Yttrium vacancies: defect formation energy, maximum gap near the Fermi level, outward shift of the neighbours and maximum atomic spin moment

Using the unnamed code with PBE, we computed the defect formation energy, maximum gap near the Fermi level, outward shift of the neighbours and maximum atomic spin moment of 6 yttrium vacancies. The results are listed in the table.

<table>
<tr><th>crystal</th><th>crystal structure</th><th>defect</th><th>defect formation energy (eV)</th><th>max. gap near the Fermi level (eV)</th><th>mean outward shift of neighbours (Å)</th><th>max. spin moment of an atom (μB)</th></tr>
<tr><td>Y2Si2O7</td><td>C2/m</td><td>Y vacancy, cell of 32 atoms</td><td>14.4</td><td>4.973</td><td>0.326</td><td>0.3</td></tr>
<tr><td>YAlO3</td><td>R32</td><td>Y vacancy, cell of 39 atoms</td><td>10.5</td><td>4.017</td><td>0.185</td><td>0.4</td></tr>
<tr><td>Y2O3</td><td>C2/m</td><td>Y vacancy (site 2 of 3), cell of 29 atoms</td><td>3.8</td><td>3.833</td><td>0.196</td><td>0.6</td></tr>
<tr><td>YTaO4</td><td>P2/c</td><td>Y vacancy, cell of 23 atoms</td><td>14.2</td><td>3.289</td><td>0.162</td><td>0.4</td></tr>
<tr><td>Y2AlGa2InN6</td><td>P1</td><td>Y vacancy (site 1 of 2), cell of 35 atoms</td><td>8.5</td><td>1.429</td><td>0.188</td><td>0.5</td></tr>
<tr><td>YGa2N3</td><td>P3m1</td><td>Y vacancy, cell of 23 atoms</td><td>4.5</td><td>0.546</td><td>-0.030</td><td>0.2</td></tr>
</table>

At the top end, the outward shift of the neighbours of the Y vacancy in Y2Si2O7 was 0.326 Å. At the bottom end was the Y vacancy in YGa2N3, with an outward shift of the neighbours of -0.030 Å. When the crystals were compared, those with a larger maximum gap near the Fermi level mostly also had a larger outward shift of the neighbours. The trend was broken by the Y vacancy in YAlO3 and the Y vacancy in Y2O3: although the maximum gap near the Fermi level of the Y vacancy in YAlO3 (4.017 eV) was larger than that of the Y vacancy in Y2O3 (3.833 eV), its outward shift of the neighbours (0.185 Å) was smaller than that of the Y vacancy in Y2O3 (0.196 Å). Each defect was neutral, and its energy was calculated for atoms exchanged with the pure elements.